For 17 crystals of space group R-3c, the density and formation energy were calculated with MACE-MPA-0+D3(BJ), using MACE. The results are given in the table below. The mean atomic masses are obtained from the formulas, not from the calculations.

| crystal | density (g/cm³) | mean atomic mass (u) | formation energy (eV/atom) |
|---|---|---|---|
| LiNO3 | 2.300 | 14 | -1.207 |
| NaNO3 | 2.233 | 17 | -1.184 |
| Al2O3 | 3.949 | 20 | -3.262 |
| NaPO3 | 4.144 | 20 | -1.900 |
| ZnCO3 | 4.307 | 25 | -1.608 |
| Sc2O3 | 3.913 | 28 | -3.751 |
| AlGaO3 | 5.175 | 29 | -2.577 |
| MgGeO3 | 4.367 | 29 | -2.211 |
| LiNbO3 | 4.500 | 30 | -2.641 |
| Ca3N2 | 2.790 | 30 | -0.949 |
| ZnCS3 | 3.413 | 35 | -0.096 |
| LaAlO3 | 6.491 | 43 | -3.584 |
| GaInO3 | 7.040 | 47 | -1.846 |
| LaAlS3 | 4.375 | 52 | -1.723 |
| LaAlSe3 | 5.769 | 81 | -1.375 |
| Rb3AuO2 | 5.379 | 81 | -1.098 |
| Lu2S3 | 6.455 | 89 | -2.206 |

In most cases, the crystals with a higher density are also those with a higher mean atomic mass. An exception is found in ZnCO3 and Ca3N2: although the density of ZnCO3 is higher (4.307 g/cm³ against 2.790 g/cm³), its mean atomic mass is lower than that of Ca3N2 (25 u against 30 u). That Ca3N2 is less dense than ZnCO3 while having heavier atoms is explained by the space they take up: the volume per atom is 17.646 Å³ for Ca3N2 and 9.668 Å³ for ZnCO3.